Films with (010) faces and their band gap and electron affinity

We calculated the band gap and electron affinity of 12 films with (010) faces with PBE, using CP2K 2026.2, and the results are collected in the table. For the structures themselves we relied on a previous relaxation with PBEsol.

```
crystal,crystal structure,film,band gap (eV),electron affinity (eV)
Al2In3SbP4(010),Cm,8.2 Å,1.3,4.061
LaYO3(010),C2/m,3.8 Å,2.8,1.375
PdS2(010),Pbca,5.6 Å,0.7,4.849
LiYO2(010),P2_1/c,6.1 Å,2.9,1.706
PdPtSe4(010),P2_1/c,8.9 Å,0.3,4.436
Na3Ag2Cl5(010),Immm,8.3 Å,2.2,2.978
Si2Ge2Cl(010),–,"13 Å, H-capped, Cl at the surface",0.4,5.286
ZrHfO4(010),Pmmn,7.1 Å,3.6,2.432
TiO2(010),P2_1/c,7.3 Å,1.9,3.798
NaBiS2(010),Fdd2,8.7 Å,0.9,3.980
Mg2SnS3(010),Immm,13.7 Å,1.1,3.404
AlGa2As3(010),Imm2,6.0 Å,0.2,4.943
```

The electron affinity spans from 1.375 eV for LaYO3(010) up to 5.286 eV for Si2Ge2Cl(010). As a rule, though not a strict one, the crystals with a larger band gap are those with a smaller electron affinity.

ZrHfO4(010) does not fit this tendency: its band gap is larger than that of LaYO3(010) (3.6 eV against 2.8 eV), yet its electron affinity is larger (2.432 eV against 1.375 eV). If we separate out the 4 crystals that contain oxygen, their mean electron affinity is 2.328 eV, against 4.242 eV for the rest.